## Calculated substitution energy and distance to the site's neighbours of gallium-doped crystals

The following table reports calculated substitution energy and distance to the site's neighbours for 15 gallium-doped crystals, obtained with r2SCAN in the unnamed code.

\begin{tabular}{lrrrr}
\hline
crystal & crystal structure & defect & substitution energy (eV) & mean distance to neighbours (Å) \\
\hline
Th3B2C3 & P2/m & Ga-doped, cell of 32 atoms & 1.044 & 1.92 \\
NaLiSn4As4 & P2/m & Ga-doped, cell of 30 atoms & 0.052 & 2.42 \\
Sr3LaSi8 & R32 & Ga-doped, cell of 24 atoms & -0.395 & 2.45 \\
Co3NiSi8 & Pmmm & Ga-doped, cell of 24 atoms & 0.659 & 2.38 \\
MgZnTe2 & R3m & Ga-doped, cell of 32 atoms & 1.213 & 2.80 \\
CrAl10W & P312 & Ga-doped, cell of 36 atoms & 0.486 & 2.78 \\
SiGe6Sn & P3m1 & Ga-doped, cell of 32 atoms & -0.430 & 2.45 \\
Mg2InAgTe4 & I-42m & Ga-doped, cell of 32 atoms & 0.213 & 2.65 \\
AlFeCo2 & Heusler & Ga-doped, cell of 32 atoms & 0.564 & 2.46 \\
CdBr2 & – & Ga-doped, sheet, cell of 36 atoms & 1.532 & 2.77 \\
Al2Ru & Fddd & Ga-doped, cell of 48 atoms & 0.461 & 2.65 \\
FeNi3 & Cu3Au type & Ga-doped, cell of 32 atoms & -0.117 & 2.52 \\
LiTaO3 & R3c & Ga-doped, cell of 40 atoms & 4.811 & 2.03 \\
ZrSnSe4 & – & Ga-doped, sheet, cell of 36 atoms & 0.375 & 2.72 \\
InAs & wurtzite & Ga-doped, cell of 36 atoms & 0.009 & 2.49 \\
\hline
\end{tabular}

Of all entries, the distance to the site's neighbours is largest for Ga-doped MgZnTe2, at 2.80 Å, and smallest for Ga-doped Th3B2C3, at 1.92 Å. Within this set, the distance to the site's neighbours and the substitution energy show no clear relation to each other.

The defects are neutral, and their energies refer to atoms exchanged with the pure elements.